### Computed formation energy, volume per atom and density for a set of crystals of four elements

The table below summarises the formation energy, volume per atom and density of 18 crystals of four elements. All values were obtained from SevenNet-0 calculations performed in SevenNet 0.13.0.

```
crystal     structure  formation energy (eV/atom)  volume per atom (Å³)  density (g/cm³)
AlB3Sb2N2        P3m1                        0.15                 12.88            5.333
MnFeNiPd         P4mm                        0.07                 13.04            8.783
Co3IrSiGe          Pm                       −0.31                 12.15           10.701
Ni2PdPtGe4         Pm                       −0.40                 15.11            9.745
AlGa3InP5        Imm2                       −0.42                 21.84            3.846
Cd2PbTe2Se         Cm                       −0.47                 37.22            5.697
GaInTeS2         Imm2                       −0.55                 30.56            4.090
PtIrSiGe           Pm                       −0.59                 15.82           12.808
ZrVCoSi2        I-4m2                       −0.71                 14.61            5.850
Sc4AlInN6        C2/m                       −1.44                 11.22            5.003
YSc2Al2N5        Immm                       −1.45                 11.23            4.478
SrCaIr3O8         R3m                       −1.47                 13.89            7.654
Li4H3ClO3      P2_1/m                       −1.66                 11.37            1.516
Sr2SnPbO6        Pmm2                       −1.93                 14.98            6.617
Zr2TiPb3O9       P3m1                       −2.42                 14.43            7.640
Li2TaNbO6        I4mm                       −2.56                 12.87            4.951
Sr2HfRuO6      P4/mbm                       −2.61                 13.22            6.918
KLiTa2O6           C2                       −2.66                 14.21            5.888
```

For the crystals listed, knowledge of the formation energy gives little indication of the volume per atom. The volume per atom is largest for Cd2PbTe2Se, at 37.22 Å³, and smallest for Sc4AlInN6, at 11.22 Å³. The mean volume per atom is 22.21 Å³ for the 3 crystals that contain lead and 14.93 Å³ for all others.